The electron affinity, ionisation energy and band gap of 8 films with (100) faces were calculated with PBEsol in VASP and are tabulated below.

| crystal | crystal structure | film | electron affinity (eV) | ionisation energy (eV) | band gap (eV) |
|---|---|---|---|---|---|
| SrCa2F6(100) | I4/mmm | 3.9 Å | 1.21 | 7.22 | 6.01 |
| KAgTe(100) | P4/nmm | 7.1 Å | 2.60 | 3.70 | 1.09 |
| Si5Ge(100) | Imm2 | 3.9 Å, H-capped | 3.06 | 5.05 | 1.99 |
| GaAlN2(100) | Pca2_1 | 5.4 Å | 3.50 | 5.72 | 2.23 |
| GeTe(100) | – | 12 Å, Ge at the surface | 3.80 | 4.25 | 0.45 |
| CdHg4S5(100) | Imm2 | 4.2 Å | 4.23 | 5.59 | 1.36 |
| ZrGeO4(100) | I-4m2 | 3.8 Å | 4.52 | 7.79 | 3.27 |
| AlGa4As5(100) | Imm2 | 6.0 Å | 4.91 | 5.08 | 0.18 |

ZrGeO4(100) has the highest ionisation energy in the table, at 7.79 eV, and KAgTe(100) the lowest, at 3.70 eV. Ionisation energy and band gap tend to rise together, a higher ionisation energy mostly going with a larger band gap. AlGa4As5(100) departs from this: its ionisation energy is higher than that of KAgTe(100) (5.08 eV against 3.70 eV), yet its band gap is smaller (0.18 eV against 1.09 eV).